This page collects calculated density and band gap for 18 crystals of space group P2 that contain oxygen. The calculations used PBEsol as implemented in VASP. Unlike the other columns, the mean atomic mass needs no calculation and follows from the formula. A calculated structure is not proof that a crystal can be made. Several of the crystals here are known only from calculations.

```
crystal	density (g/cm³)	mean atomic mass (u)	band gap (eV)
ZrTi3O8	4.696	30.23	2.756
NbSiO4	2.883	30.83	0.000
HfTi2VO8	5.324	37.76	0.000
HfTiV2O8	5.448	38.02	0.000
ScNb2InO8	5.555	39.47	3.261
ZrHfSiGeO8	6.895	41.54	4.175
SiGeSnPbO8	7.278	46.22	0.878
Zr3HfO8	6.573	48.35	4.336
ZrHfNb2O8	6.739	48.63	0.000
AlCuW2O8	7.831	48.85	0.773
Cu4SeSO2	5.809	49.65	0.000
LiInW2O8	7.364	51.45	3.034
Hf2TiMoO8	6.762	52.40	0.000
GaCuW2O8	8.155	52.41	0.593
CdCuW2O8	7.938	55.97	0.000
ZnCdW2O8	7.907	56.12	2.876
InCuW2O8	8.069	56.17	0.632
InCu3O2	6.192	56.24	0.000
```

The mean atomic mass mostly follows the density. A crystal whose density is higher usually also has a higher mean atomic mass. An exception appears with AlCuW2O8, whose density of 7.831 g/cm³ exceeds that of InCu3O2 (6.192 g/cm³). Its mean atomic mass, 48.85 u, is nevertheless lower than that of InCu3O2, 56.24 u.

Volume per atom explains why InCu3O2 is less dense than AlCuW2O8. It is 15.08 Å³ for InCu3O2 and 10.36 Å³ for AlCuW2O8, a large enough gap to offset the heavier atoms of InCu3O2. With a density of 6.895 g/cm³ for ZrHfSiGeO8 and 6.762 g/cm³ for Hf2TiMoO8, the two are close in density, yet their mean atomic masses differ clearly: 41.54 u against 52.40 u. The series AlCuW2O8 7.831 g/cm³, GaCuW2O8 8.155 g/cm³, InCuW2O8 8.069 g/cm³ shows no steady trend in the density down the group.